**Crystals of space group Cm that contain oxygen, calculated effective electron mass and minimum direct gap**

The table below lists effective electron mass and minimum direct gap for 6 crystals of space group Cm that contain oxygen, calculated with LDA in VASP. Structural relaxation was done separately, with r2SCAN, before these runs. The mean atomic mass column is derived from the formula and was not calculated.

| crystal | electron mass (mₑ) | mean atomic mass (u) | minimum direct gap (eV) |
|---|---|---|---|
| CuCNO | 1.55 | 26 | 2.6 |
| Mg2Zn3CdO6 | 0.20 | 38 | 1.1 |
| BaSrAs2O6 | 0.37 | 47 | 1.9 |
| CaMg2ZnCd2O6 | 0.25 | 40 | 1.3 |
| Y2SiGeO7 | 0.47 | 36 | 4.3 |
| BaSrSb2O6 | 0.31 | 56 | 1.8 |

The largest effective electron mass in the table belongs to CuCNO at 1.55 mₑ, the smallest to Mg2Zn3CdO6 at 0.20 mₑ. Effective electron mass generally follows minimum direct gap: crystals whose minimum direct gap is larger mostly have a larger effective electron mass. Y2SiGeO7 and CuCNO run against this tendency. Y2SiGeO7 has the larger minimum direct gap, 4.3 eV against 2.6 eV, yet its effective electron mass is smaller: 0.47 mₑ against 1.55 mₑ.